Table of elastic constant C44 and c-axis lattice thermal conductivity at 300 K for crystals that contain aluminium

Using UPET, I obtained the elastic constant C44 and c-axis lattice thermal conductivity at 300 K of 11 crystals that contain aluminium at the PET-OMAD-S level. These calculated values are listed in the table.

```
crystal,structure,C44 (GPa),c-axis lattice thermal conductivity at 300 K (W/(m K))
GaAlP2,P3m1,35.27,35.37
ScAl2Ga3N6,P-4m2,86.80,34.44
AlIn2P3,I-4m2,44.28,22.75
AlIn4P5,R3m,28.59,21.37
Al2GaAs2P,I-4m2,50.03,19.16
Al4C3,R-3m,104.21,18.80
Al2InP3,I-4m2,46.64,18.14
AlGa3InP5,R3m,34.32,17.38
GaAlN2,R-3m,128.95,16.16
AlGa2In2Sb5,R3m,20.16,7.29
ScAl2GaN4,R-3m,139.78,6.70
```

In this set, the elastic constant C44 is highest for ScAl2GaN4 and lowest for AlGa2In2Sb5, at 139.78 GPa and 20.16 GPa respectively. I see no systematic connection between the c-axis lattice thermal conductivity at 300 K and the elastic constant C44 in these data.

The present results do not establish that every crystal considered here can be synthesized. Some of them are known only from calculations.